# Worked example: the ionisation energy and surface energy of films with (100) faces

For 8 films with (100) faces, the ionisation energy and surface energy were computed with PBEsol. The program used was GPAW 26.7.0. The table summarises the results.

| crystal | crystal structure | film | ionisation energy (eV) | surface energy (J/m²) |
|---|---|---|---|---|
| SnO2(100) | rutile | 9.5 Å | 8.10 | 1.30 |
| Ga5SbAs4(100) | Imm2 | 8.1 Å | 4.89 | 0.64 |
| Ag2Se(100) | P2_12_12_1 | 4.5 Å | 5.47 | 0.34 |
| SiGeO4(100) | C2/m | 13.1 Å | 6.41 | 1.89 |
| GeO2(100) | Pbcn | 8.6 Å | 8.41 | 1.67 |
| MgHg2Te3(100) | I-4m2 | 9.2 Å | 5.21 | 0.23 |
| In2O3(100) | Pbcn | 8.0 Å | 5.86 | 1.13 |
| ScNbO4(100) | Pmn2_1 | 10.2 Å | 6.92 | 1.01 |

Among these crystals, the surface energy is highest for SiGeO4(100) and lowest for MgHg2Te3(100), with values of 1.89 J/m² and 0.23 J/m² respectively. The table suggests a connection between surface energy and ionisation energy. Crystals with a higher surface energy usually show a higher ionisation energy as well.

The trend does not hold for SiGeO4(100) and SnO2(100). Although the surface energy of SiGeO4(100) is higher (1.89 J/m² compared with 1.30 J/m²), its ionisation energy of 6.41 eV is lower than the 8.10 eV of SnO2(100). Averaged over the 5 crystals that contain oxygen, the surface energy comes to 1.40 J/m², compared with 0.40 J/m² for the others.